The effective electron mass, density and band gap given here for 9 crystals of space group I-4 are calculated values, obtained with LDA in SIESTA 5.4.2. The column of mean atomic mass is taken from the formulae and does not depend on the calculations.

```
crystal     electron mass (mₑ)  density (g/cm³)  band gap (eV)  mean atomic mass (u)
LiGeBS4                   0.75              2.8           2.28                  31.2
ZrHfTiGeO8                2.09              7.0           3.14                  43.2
Zn2SiSnP4                 0.36              4.1           1.03                  50.2
ZrHfSn2O8                 0.43              7.9           3.02                  52.9
CuAg2PS4                  0.20              4.8           1.21                  54.8
LiGeBSe4                  0.55              4.4           1.55                  58.0
BaCdW2O8                  0.80              7.5           2.66                  62.1
ZnAlGaSe4                 0.15              4.9           1.88                  68.3
BaW2PbO8                  1.15              7.7           3.44                  70.0
```

- The effective electron mass ranges from 0.15 mₑ for ZnAlGaSe4 to 2.09 mₑ for ZrHfTiGeO8.
- Crystals with a larger effective electron mass tend to have a larger band gap as well.
- The tendency is not followed by LiGeBS4 and ZrHfSn2O8. Although the effective electron mass of LiGeBS4 is larger (0.75 mₑ against 0.43 mₑ), its band gap is smaller than that of ZrHfSn2O8 (2.28 eV against 3.02 eV).
- Zn2SiSnP4 and ZnAlGaSe4 constitute a further case that runs counter to the tendency. The effective electron mass is larger for Zn2SiSnP4, at 0.36 mₑ versus 0.15 mₑ, whereas the band gap is smaller for Zn2SiSnP4 (1.03 eV) than for ZnAlGaSe4 (1.88 eV).
- The mean effective electron mass is 1.12 mₑ among the 4 crystals that contain oxygen and 0.40 mₑ among the others.